This table covers 15 crystals of space group P2/m that contain carbon. For each, the lattice parameter a, lattice parameter b and Young's modulus were computed with PET-MAD-S 1.6. UPET was used.

| crystal | a (Å) | b (Å) | Young's modulus (GPa) |
|---|---|---|---|
| InAgB4C4 | 4.692 | 2.7612 | 155 |
| GaAgB4C4 | 4.698 | 2.7612 | 182 |
| V6CN5 | 5.008 | 2.9011 | 323 |
| Ta2WMoCN | 5.276 | 3.0337 | 252 |
| Ti8CN3 | 4.967 | 3.0430 | 300 |
| Hf3Mo3CN5 | 5.485 | 3.1088 | 227 |
| Ta6CN5 | 5.424 | 3.1101 | 244 |
| Ta5NbV2C8 | 6.213 | 3.1144 | 396 |
| Nb6CN5 | 5.434 | 3.1196 | 256 |
| ZrTi2MoC4 | 5.430 | 3.1304 | 397 |
| TiTa2NbC4 | 5.439 | 3.1336 | 402 |
| ZrTa2Mo3C6 | 5.456 | 3.1390 | 248 |
| TiTaNb2C4 | 5.440 | 3.1418 | 402 |
| TaNbC2 | 5.489 | 3.1636 | 332 |
| Zr3Hf3CN5 | 5.628 | 3.2363 | 346 |

The Young's modulus and the lattice parameter b tend to rise together. A higher Young's modulus is mostly found with a larger lattice parameter b. One exception is V6CN5 compared with Ta6CN5: V6CN5 has the higher Young's modulus of the two (323 GPa against 244 GPa), yet its lattice parameter b is smaller (2.9011 Å against 3.1101 Å). If only the 4 crystals that contain titanium are taken, the mean Young's modulus is 375 GPa. For the others, the mean is 269 GPa.